# The maximum shift of a host atom and outward shift of the neighbours of nitrogen vacancies

Listed are 11 nitrogen vacancies with their maximum shift of a host atom and outward shift of the neighbours, each calculated with PET-OMat-S in UPET 0.3.1.

```json
[
  {"crystal": "Sc2AlN3", "crystal structure": "Immm", "defect": "N vacancy (site 2 of 2), cell of 29 atoms", "max. shift of a host atom (Å)": 0.10, "mean outward shift of neighbours (Å)": 0.06},
  {"crystal": "Zr5HfN6", "crystal structure": "P-6m2", "defect": "N vacancy (site 2 of 3), cell of 35 atoms", "max. shift of a host atom (Å)": 0.07, "mean outward shift of neighbours (Å)": 0.03},
  {"crystal": "Hf3Nb2CN4", "crystal structure": "R-3m", "defect": "N vacancy (next to 3 Hf and 3 Nb), cell of 39 atoms", "max. shift of a host atom (Å)": 0.07, "mean outward shift of neighbours (Å)": 0.01},
  {"crystal": "Ga3AlN4", "crystal structure": "P3m1", "defect": "N vacancy (site 2 of 4), cell of 31 atoms", "max. shift of a host atom (Å)": 0.04, "mean outward shift of neighbours (Å)": -0.03},
  {"crystal": "Nb2N", "crystal structure": "P-31m", "defect": "N vacancy (site 2 of 2), cell of 26 atoms", "max. shift of a host atom (Å)": 0.05, "mean outward shift of neighbours (Å)": 0.01},
  {"crystal": "Hf4TiN5", "crystal structure": "C2/m", "defect": "N vacancy (next to 6 Hf), cell of 29 atoms", "max. shift of a host atom (Å)": 0.04, "mean outward shift of neighbours (Å)": 0.02},
  {"crystal": "Hf5CN4", "crystal structure": "I4/m", "defect": "N vacancy, cell of 29 atoms", "max. shift of a host atom (Å)": 0.06, "mean outward shift of neighbours (Å)": 0.05},
  {"crystal": "SrMg2N2", "crystal structure": "P-3m1", "defect": "N vacancy, cell of 29 atoms", "max. shift of a host atom (Å)": 0.11, "mean outward shift of neighbours (Å)": 0.06},
  {"crystal": "Al3Ga2InN6", "crystal structure": "Cm", "defect": "N vacancy (next to 3 Al and 1 Ga), cell of 35 atoms", "max. shift of a host atom (Å)": 0.06, "mean outward shift of neighbours (Å)": 0.03},
  {"crystal": "Zr3N4", "crystal structure": "Fd-3m", "defect": "N vacancy, cell of 27 atoms", "max. shift of a host atom (Å)": 0.07, "mean outward shift of neighbours (Å)": 0.04},
  {"crystal": "Sc5GaN6", "crystal structure": "P-6m2", "defect": "N vacancy (site 4 of 4), cell of 35 atoms", "max. shift of a host atom (Å)": 0.03, "mean outward shift of neighbours (Å)": 0.02}
]
```

Averaged over the 3 crystals that contain gallium, the outward shift of the neighbours is 0.01 Å, against 0.04 Å for the rest. Crystals with a larger maximum shift of a host atom tend to have a larger outward shift of the neighbours as well. A counterexample is the N vacancy in Zr5HfN6, whose maximum shift of a host atom of 0.07 Å is larger than the 0.06 Å of the N vacancy in Hf5CN4, while its outward shift of the neighbours, 0.03 Å, is smaller than the 0.05 Å found for the N vacancy in Hf5CN4.